Table of maximum zone-centre phonon frequency without LO shift and density for crystals of space group Imm2

The table lists the maximum zone-centre phonon frequency without LO shift and density of 11 crystals of space group Imm2, which we calculate with MACE-MPA-0+D3(BJ) in MACE.

| crystal | max. phonon at Γ, no LO shift (cm⁻¹) | density (g/cm³) |
|---|---|---|
| HfAl2PbO6 | 753.22 | 8.3 |
| WMoTeS3 | 463.55 | 7.1 |
| Si2SnPbO8 | 814.36 | 6.6 |
| Ga2InN3 | 659.12 | 6.5 |
| Li2Bi2SO3 | 408.15 | 5.8 |
| WMo3S8 | 484.52 | 5.6 |
| BaCaTi2O6 | 788.41 | 5.0 |
| Al2BSbAs2 | 443.09 | 4.4 |
| Al2SeS2 | 436.03 | 2.9 |
| SnSiO4 | 1033.58 | 2.8 |
| Al4GaP5 | 454.86 | 2.7 |

No clear tendency connects density and maximum zone-centre phonon frequency without LO shift in the table. Of all entries, HfAl2PbO6 shows the highest density (8.3 g/cm³) and Al4GaP5 the lowest density (2.7 g/cm³).

Calculations of this kind do not show whether all of these crystals can be made, and some exist only on paper.